## Crystals that contain niobium, calculated density, volume per atom and minimum optical phonon frequency

All values in this table were calculated with MACE-MPA-0, using MACE 0.3.16. It covers the density, volume per atom and minimum optical phonon frequency of 8 crystals that contain niobium.

```
crystal,structure,density (g/cm³),volume per atom (Å³),min. optical phonon at Γ (cm⁻¹)
TaNbN2,Pmm2,11.5,10.90,157.67
NbCoPb,half-Heusler,10.5,18.84,176.38
Nb5C6,P6_3/mcm,6.7,12.13,106.48
Ba2ScNbSe6,Fm-3m,5.2,28.13,-63.24
Sr2NbBiSe6,P4/mmm,5.1,30.86,-136.65
Na2TaNbO6,R-3,5.6,12.31,-121.26
Zr3Ti4NbSi8,Pmm2,5.0,16.11,-52.69
Ti3Nb3C4,P-3m1,6.0,13.06,-77.01
```

NbCoPb came out with the highest minimum optical phonon frequency, 176.38 cm⁻¹. At the other end, Sr2NbBiSe6 gave -136.65 cm⁻¹. Crystals with a higher minimum optical phonon frequency generally had a higher density as well. Against the tendency, Zr3Ti4NbSi8 shows a higher minimum optical phonon frequency than Na2TaNbO6 (-52.69 cm⁻¹ vs. -121.26 cm⁻¹), while its density is lower (5.0 g/cm³ vs. 5.6 g/cm³).

Imaginary phonon frequencies were entered in the table as negative values. Each of these meant that the structure was not stable in the form that was computed. Whether each of these crystals could be synthesised was outside what the calculations showed. Some had been proposed only on paper.